## Table of formation energy and volume per atom for crystals of space group P2_1

This table contains calculated values of formation energy and volume per atom for 7 crystals of space group P2_1. The calculations used PBEsol and were carried out in SIESTA 5.4.2.

```json
[
  {"crystal": "GaFe2P", "formation energy (eV/atom)": -0.368, "volume per atom (Å³)": 11.461},
  {"crystal": "YNbO4", "formation energy (eV/atom)": -3.250, "volume per atom (Å³)": 11.790},
  {"crystal": "SiGeN2O", "formation energy (eV/atom)": -1.201, "volume per atom (Å³)": 12.733},
  {"crystal": "InCo2P", "formation energy (eV/atom)": -0.165, "volume per atom (Å³)": 13.633},
  {"crystal": "InCo2As", "formation energy (eV/atom)": 0.046, "volume per atom (Å³)": 14.094},
  {"crystal": "InCo2Sb", "formation energy (eV/atom)": 0.166, "volume per atom (Å³)": 15.382},
  {"crystal": "FeWSn2", "formation energy (eV/atom)": 0.393, "volume per atom (Å³)": 17.591}
]
```

Crystals with a higher formation energy mostly have a larger volume per atom as well. GaFe2P and YNbO4 deviate from this tendency. GaFe2P has the higher formation energy of the two (−0.368 eV/atom against −3.250 eV/atom), yet its volume per atom is smaller than that of YNbO4 (11.461 Å³ against 11.790 Å³). Of the crystals in the table, 3 contain indium. Their mean formation energy is 0.016 eV/atom, compared with −1.107 eV/atom for the others. The formation energy rises step by step along InCo2P −0.165 eV/atom, InCo2As 0.046 eV/atom, InCo2Sb 0.166 eV/atom, where only one element changes, each time to the element below it in the same group. The highest formation energy in the table belongs to FeWSn2 (0.393 eV/atom), the lowest to YNbO4 (−3.250 eV/atom).